## Calculated maximum atomic spin moments for crystals of four elements

This table contains 13 crystals of four elements with their maximum atomic spin moments, calculated with r2SCAN in the unnamed plane-wave code. Structure relaxation was carried out with PBE prior to the calculations reported here. Unlike the other columns, mean atomic mass does not come from the calculations but from the formula.

```
crystal              max. spin moment of an atom (μB)  mean atomic mass (u)
MnFe2Ni7Pt2 (Pmm2)                               3.84                 80.64
KMnP2S7 (C2)                                     3.68                 34.58
FeAuSeO (P4/nmm)                                 3.52                 86.95
Na2FeCoF6 (C2/m)                                 3.51                 27.47
Tl2FePb2O6 (I4/mmm)                              2.98                 88.64
GaCoAgO3 (Pmn2_1)                                2.48                 47.42
Sr2NiTeO6 (I4/m)                                 1.67                 45.75
HfTi2VSe8 (Pmmm)                                 1.59                 79.74
HfV2WO8 (P2)                                     1.57                 49.35
Co3RuSiGe (Pm)                                   1.38                 63.10
Rb3KNi2O4 (Amm2)                                 1.28                 47.69
Ce2ZrZnO6 (Fm-3m)                                0.99                 53.28
CeZnAgAs2 (P3m1)                                 0.96                 92.64
```

Maximum atomic spin moment: maximum 3.84 μB for MnFe2Ni7Pt2, minimum 0.96 μB for CeZnAgAs2. The values of maximum atomic spin moment give no clear indication of mean atomic mass here.